# Calculated maximum gap near the Fermi level and change in volume per atom of point defects in crystals that contain phosphorus

The table lists the maximum gap near the Fermi level and change in volume per atom of 8 point defects in crystals that contain phosphorus. All values come from calculations with PBEsol in the unnamed code.

```
crystal    crystal structure                      defect  max. gap near the Fermi level (eV)  change in volume (%)
CdP2                  Pna2_1                    12.5% Au                                1.23                  -1.7
Al3Sb2P                 Imm2  Zn-doped, cell of 30 atoms                                0.80                  -0.5
ZnGeP2                 I-42d  Ga-doped, cell of 40 atoms                                1.06                   0.3
CuPN2                  I-42d  As-doped, cell of 40 atoms                                1.68                   1.5
MgSnAsP           I2_12_12_1  Te-doped, cell of 32 atoms                                0.75                   1.8
Cu2AgPS4              Pmn2_1  Sb-doped, cell of 32 atoms                                0.49                   2.7
Hg2SiGeP4                I-4  Te-doped, cell of 40 atoms                                0.49                   2.7
BP                  wurtzite                    6.25% Sn                                0.60                   5.6
```

The maximum gap near the Fermi level and the change in volume per atom mostly run in opposite directions: a larger maximum gap near the Fermi level usually comes with a smaller change in volume per atom. Compared with Zn-doped Al3Sb2P, As-doped CuPN2 has a larger maximum gap near the Fermi level (1.68 eV against 0.80 eV) and still a change in volume per atom that is larger (1.5 % against -0.5 %). Of all entries, BP with 6.25% Sn has the largest change in volume per atom (5.6 %) and CdP2 with 12.5% Au the smallest change in volume per atom (-1.7 %).